### Table of Fermi velocity and mean nearest-neighbour distance for crystals with the fcc structure

The table below lists the Fermi velocity and mean nearest-neighbour distance of 15 crystals with the fcc structure, all calculated with LAK in VASP.

| crystal | mean Fermi velocity (×10⁵ m/s) | mean nearest-neighbour distance (Å) |
|---|---|---|
| Sc | 3.1 | 3.33 |
| Au | 14.4 | 3.01 |
| Ga | 16.8 | 2.97 |
| Ti | 3.3 | 2.95 |
| W | 4.4 | 2.88 |
| Mo | 5.0 | 2.86 |
| Pt | 4.1 | 2.83 |
| Al | 15.6 | 2.82 |
| Re | 7.8 | 2.77 |
| Rh | 5.9 | 2.74 |
| Ru | 6.7 | 2.71 |
| Cu | 11.5 | 2.58 |
| Co | 5.4 | 2.54 |
| Ni | 3.6 | 2.51 |
| Mn | 4.3 | 2.49 |

The largest mean nearest-neighbour distance belongs to Sc (3.33 Å). The smallest mean nearest-neighbour distance belongs to Mn (2.49 Å). Knowing the Fermi velocity of a crystal here tells us little about its mean nearest-neighbour distance.